**Computed surface energy and mean nearest-neighbour distance for films with (110) faces**

The table lists the surface energy and mean nearest-neighbour distance of 11 films with (110) faces, calculated with CHGNet 0.3.0 in the chgnet package.

\begin{tabular}{lrrrr}
\hline
crystal & crystal structure & film & surface energy (J/m²) & mean nearest-neighbour distance (Å) \\
\hline
SnO2(110) & I4\_1/amd & 4.3 Å & 1.170 & 2.00 \\
TlCuSe2(110) & I-42d & 4.1 Å & 0.149 & 2.42 \\
AlAs(110) & zinc blende & 4.0 Å & 0.457 & 2.42 \\
MgZnSe2(110) & P4/mmm & 8.2 Å & 0.155 & 2.63 \\
ZnBeO2(110) & I-42d & 6.0 Å & 0.813 & 1.68 \\
NaC(110) & I4\_1/acd & 4.7 Å & 0.322 & 1.89 \\
GaBi(110) & zinc blende & 13.4 Å & 0.179 & 2.78 \\
FeNi(110) & P4/mmm & 5.3 Å & 1.500 & 2.49 \\
MnNi2Sn(110) & Heusler & 6.3 Å & 0.790 & 2.55 \\
Mo(110) & bcc & 20.1 Å & 1.932 & 2.71 \\
ZrGaCo2(110) & Heusler & 8.5 Å & 1.061 & 2.49 \\
\hline
\end{tabular}

In this set, the mean nearest-neighbour distance did not follow the surface energy in any clear way. Of all entries, Mo(110) gave the highest surface energy (1.932 J/m²) and TlCuSe2(110) the lowest (0.149 J/m²).